Below are outward shift of the neighbours and maximum shift of a host atom of 12 point defects in crystals that contain germanium. The values come from rev-vdW-DF2 calculations run in VASP.

| crystal | crystal structure | defect | mean outward shift of neighbours (Å) | max. shift of a host atom (Å) |
|---|---|---|---|---|
| Ge2SeS | Pmn2_1 | Ge-on-Se antisite, cell of 32 atoms | 0.026 | 0.27 |
| Ge2Sb2Te5 | P-3m1 | Sb-on-Te antisite (next to 3 Sb), cell of 36 atoms | -0.163 | 0.19 |
| Si7GeC4 | P3m1 | Ge-on-Si antisite (site 3 of 7), cell of 36 atoms | 0.079 | 0.08 |
| GeSnTeS | R3m | Ge-on-Sn antisite, cell of 28 atoms | -0.164 | 0.17 |
| ScGeBi3Te7 | P3m1 | Bi vacancy (site 2 of 3), cell of 35 atoms | -0.030 | 0.20 |
| Ge2SbAsTe5 | P3m1 | Sb-on-As antisite, cell of 36 atoms | 0.107 | 0.13 |
| GeBi4Te7 | P-3m1 | Ge-on-Bi antisite (site 2 of 2), cell of 36 atoms | -0.116 | 0.17 |
| AlGe2SbTe5 | P3m1 | Te-on-Al antisite, cell of 36 atoms | 0.201 | 0.30 |
| GeO | P4/nmm | Ge vacancy, cell of 31 atoms | 0.177 | 0.18 |
| GeSb2S4 | R3m | Ge-on-S antisite (site 3 of 4), cell of 28 atoms | -0.039 | 0.25 |
| GaGe2SbTe5 | P3m1 | Sb vacancy, cell of 35 atoms | -0.044 | 0.26 |
| GeSb2Te4 | R3m | Te vacancy (next to 3 Ge), cell of 27 atoms | 0.075 | 0.29 |

The largest maximum shift of a host atom in the table belongs to the Te-on-Al antisite in AlGe2SbTe5 (0.30 Å), the smallest to the Ge-on-Si antisite in Si7GeC4 (0.08 Å). No clear link between outward shift of the neighbours and maximum shift of a host atom appears in these data.